# Formation energy, volume per atom and density of states near the Fermi level of crystals that contain platinum

Calculations with PBE in SIESTA provide the formation energy, volume per atom and density of states near the Fermi level of the 9 crystals that contain platinum compiled below.

| crystal | structure | formation energy (eV/atom) | volume per atom (Å³) | DOS within 0.2 eV of the Fermi level (states/eV per atom) |
|---|---|---|---|---|
| AgPt3 | Cmmm | 0.0048 | 15.93 | 0.925 |
| VNiPt | Imm2 | −0.4391 | 13.15 | 0.834 |
| Pd3Pt | Cu3Au type | −0.0159 | 15.22 | 1.901 |
| NiPdPt2Ge4 | Pm | −0.3783 | 16.27 | 0.308 |
| Ga2Pt | antifluorite | −0.5307 | 18.32 | 0.438 |
| SrPt2 | cubic Laves | −0.8825 | 20.40 | 0.662 |
| Mg2ZnPt3 | R-3m | −0.6700 | 16.98 | 0.432 |
| Co2NiPt3 | P-3m1 | 0.0408 | 13.72 | 1.527 |
| PtIr3 | P2/m | 0.2740 | 15.12 | 1.323 |

The formation energy ranges from −0.8825 eV/atom for SrPt2 to 0.2740 eV/atom for PtIr3. In most cases, the formation energy is lower where the volume per atom is larger. Comparing AgPt3 with VNiPt gives a counterexample. The volume per atom of AgPt3 (15.93 Å³) exceeds that of VNiPt (13.15 Å³), while the formation energy of AgPt3 (0.0048 eV/atom) is higher than that of VNiPt (−0.4391 eV/atom).

Densities from PBE tend to be slightly too low, because the calculated volumes are usually slightly larger than measured.